# A comparison of surface energy and mean nearest-neighbour distance in films that contain nitrogen

The 7 films that contain nitrogen considered here were each calculated with MACE-MPA-0, using MACE, and their surface energy and mean nearest-neighbour distance are collected in the table.

```
crystal        crystal structure   film  surface energy (J/m²)  mean nearest-neighbour distance (Å)
ZrHfCN(11-20)                R3m  8.1 Å                    2.9                                 2.20
NbCr2WN2(100)             P4/nmm  9.0 Å                    2.5                                 2.04
Ti2N(110)               I4_1/amd  7.3 Å                    2.5                                 1.99
Ta2NbN3(010)                Ima2  4.5 Å                    2.3                                 1.95
WMoN(100)                  I-4m2  6.3 Å                    2.0                                 2.09
WMoN2(11-20)                P3m1  8.7 Å                    1.3                                 2.00
In2AsN(11-20)               P3m1  5.8 Å                    0.4                                 2.26
```

No clear relation between mean nearest-neighbour distance and surface energy is apparent in this table. Although Ti2N(110) and WMoN2(11-20) are close in mean nearest-neighbour distance, at 1.99 Å and 2.00 Å, their surface energy differs markedly, being 2.5 J/m² and 1.3 J/m² respectively.